The table below lists the density, mean nearest-neighbour distance and Young's modulus of 21 crystals that contain tin, calculated with GFN1-xTB in tblite 0.8.0.

```
crystal	structure	density (g/cm³)	mean nearest-neighbour distance (Å)	Young's modulus (GPa)
Si5Ge2SnC4	P3m1	4.2	2.01	150
Si9Sn2C	P3	3.4	2.25	114
Si6Ge4SnC	Cm	3.9	2.31	97
Si5Sn	Cmc2_1	2.9	2.42	77
Si14GeSn	Amm2	2.7	2.42	110
Si5Ge2Sn	Pm	3.6	2.44	94
Si8GeSn2Pb	Cm	4.1	2.46	73
Si5Sn2Pb	Pm	4.6	2.47	72
Si2Ge3Sn	Imm2	4.4	2.48	88
Si2Ge7Sn	R3m	4.6	2.49	79
Ge7Sn3	Imm2	5.4	2.49	77
Si4Ge6SnPb	C2	4.8	2.50	76
SiGe2Sn	P-4m2	4.8	2.50	73
Ge9Sn	Imm2	5.1	2.50	83
Si4Ge6SnPb	C222	4.8	2.50	78
Si2Ge5Sn2Pb	C2	5.4	2.51	72
Si3GeSn2	Imm2	4.3	2.51	66
Ge3Sn2	Cm	5.5	2.51	69
Ge7Sn	P-43m	5.2	2.52	79
SiGe2Sn3	Cm	5.3	2.53	58
SiGe4Sn2Pb	Pm	5.7	2.55	58
```

The mean Young's modulus is 120 GPa over the 3 crystals that contain carbon and 77 GPa over the rest. In general, the higher the Young's modulus, the smaller the mean nearest-neighbour distance, although the trend is not strict. Compare Ge7Sn and Si5Sn2Pb: the Young's modulus is 79 GPa for Ge7Sn and 72 GPa for Si5Sn2Pb, so Ge7Sn has the higher Young's modulus. Its mean nearest-neighbour distance, however, is larger: 2.52 Å against 2.47 Å. The tendency fails for Ge9Sn and Si8GeSn2Pb too. Although the Young's modulus of Ge9Sn, 83 GPa, is higher than that of Si8GeSn2Pb, 73 GPa, the mean nearest-neighbour distance of Ge9Sn, 2.50 Å, is larger than that of Si8GeSn2Pb, 2.46 Å.

Calculations of this kind do not show whether all of these crystals can be made. Some of them exist only on paper.